For 6 crystals of space group P1 that contain nitrogen, the minimum direct gaps were calculated with GPAW at the PBE0@PBE level. The results are given in the table. The calculations were based on structures relaxed in advance with r2SCAN. Unlike the other quantities, the mean atomic mass follows from the composition alone and was not obtained from the calculations. The possibility of making all of these crystals is not shown by these calculations, and some of the crystals exist only on paper.

```
crystal	minimum direct gap (eV)	mean atomic mass (u)
Cd4Si3GeN8	3.752	44.9
Zn4SiGe3N8	4.136	38.7
Al5Ga3N8	5.331	28.5
Zn4Si3GeN8	5.372	33.2
Si3GeSeN4O	5.742	30.8
Mg4Si3GeN8	6.204	22.9
```

The largest minimum direct gap in the table is found for Mg4Si3GeN8 (6.204 eV), and the smallest for Cd4Si3GeN8 (3.752 eV). Where the mean atomic mass is higher, the minimum direct gap is mostly smaller. Zn4Si3GeN8 goes against this: its mean atomic mass is higher than that of Al5Ga3N8 (33.2 u against 28.5 u), yet its minimum direct gap is larger (5.372 eV against 5.331 eV).